Defect formation energy and maximum gap near the Fermi level for a set of point defects in crystals that contain germanium

For 9 point defects in crystals that contain germanium, the defect formation energy and maximum gap near the Fermi level below were computed with rVV10 using VASP.

```
crystal      crystal structure                                                                defect  defect formation energy (eV)  max. gap near the Fermi level (eV)
GeSnO4                   P-3m1                                      H interstitial, cell of 25 atoms                          −0.2                               1.328
GeS2                      Ibam  S vacancy, −2.4% biaxial strain in the (001) plane, cell of 35 atoms                           1.2                               0.988
Ge4SnTe4S                  R3m                                      H interstitial, cell of 31 atoms                           1.2                               0.612
GeSb2Te2Se2                  –                                   Ge vacancy, sheet, cell of 27 atoms                           1.1                               0.611
Ge4Se3S                     Pm                     Se-on-Ge antisite (site 3 of 4), cell of 32 atoms                           1.7                               0.582
ScGe2SbTe5                P3m1                                          Sb vacancy, cell of 35 atoms                           1.1                               0.541
GeBiSbTe4                 R-3m                            Ge vacancy (site 2 of 2), cell of 41 atoms                           1.1                               0.396
Ge3SnTeSe3                  Pm                                          Sn vacancy, cell of 31 atoms                           1.5                               0.377
GeBi2Te4                  R-3m                                   Bi-on-Ge antisite, cell of 28 atoms                           0.3                               0.362
```

Here defect formation energy and maximum gap near the Fermi level vary without a clear connection. Mean maximum gap near the Fermi level: 0.483 eV for the 6 crystals that contain tellurium, 0.966 eV for the rest.

All defects are neutral. Energies refer to exchange of atoms with the pure elements.